**Films with (110) faces: calculated minimum direct gap and ionisation energy**

This table holds the minimum direct gap and ionisation energy that I calculated for 9 films with (110) faces. The calculations were done with HSE06 in VASP. I took the crystal structures from a previous relaxation with r2SCAN.

```
crystal       crystal structure    film  minimum direct gap (eV)  ionisation energy (eV)
V2Zn2O7(110)               C2/m  15.1 Å                    3.801                   8.522
TiO2(110)                rutile  13.0 Å                    3.563                   8.347
CuBr(110)           zinc blende   6.1 Å                    2.732                   6.325
ScAlN2(110)              P4/mmm   6.4 Å                    2.283                   4.206
ScInN2(110)              P4/mmm   9.1 Å                    1.494                   4.185
HgSe(110)           zinc blende  10.9 Å                    0.990                   5.755
AuO(110)                 P2_1/c   7.8 Å                    0.885                   7.110
TlCuSe2(110)              I-42d   6.2 Å                    0.838                   5.474
Ca2AuBi(110)            Heusler  10.6 Å                    0.536                   3.349
```

The minimum direct gap and the ionisation energy tend to rise together: a larger minimum direct gap usually comes with a higher ionisation energy. ScAlN2(110) and AuO(110) are an exception. ScAlN2(110) has the larger minimum direct gap (2.283 eV against 0.885 eV). Yet its ionisation energy is lower, at 4.206 eV against 7.110 eV.

I find the largest minimum direct gap for V2Zn2O7(110) (3.801 eV) and the smallest for Ca2AuBi(110) (0.536 eV). Averaged over the 3 crystals that contain oxygen, the minimum direct gap is 2.750 eV, against 1.479 eV for the remaining ones.